## Calculated distance to the site's neighbours and change in volume per atom for a set of indium-doped crystals

I calculated the distance to the site's neighbours and change in volume per atom of 7 indium-doped crystals with MACE-MPA-0+D3(BJ) in MACE. The results are in the table.

```
crystal    crystal structure                                                               defect  mean distance to neighbours (Å)  change in volume (%)
MgZn2CdO4                 Pm                                           In-doped, cell of 32 atoms                             2.11                   2.5
GeSnO4                  Cmmm                                           In-doped, cell of 24 atoms                             2.12                   0.8
ZnSiO3                   R-3                                           In-doped, cell of 40 atoms                             2.12                   4.3
HfSnO4                  Cmmm  In-doped, −0.8% biaxial strain in the (010) plane, cell of 24 atoms                             2.14                   0.9
Ta2VO6              P4_2/mnm                                           In-doped, cell of 36 atoms                             2.17                   1.3
CaMgO2                  R-3m                                           In-doped, cell of 28 atoms                             2.42                   0.7
Y2CdS4                spinel                                           In-doped, cell of 28 atoms                             2.52                  -0.6
```

Of the crystals in the table, In-doped Y2CdS4 has the largest distance to the site's neighbours, 2.52 Å, and In-doped MgZn2CdO4 the smallest distance to the site's neighbours, 2.11 Å. In most cases, the crystal with the larger distance to the site's neighbours has the smaller change in volume per atom. An exception is In-doped Ta2VO6: its distance to the site's neighbours is larger than that of In-doped GeSnO4 (2.17 Å against 2.12 Å), yet its change in volume per atom is larger (1.3 % against 0.8 %).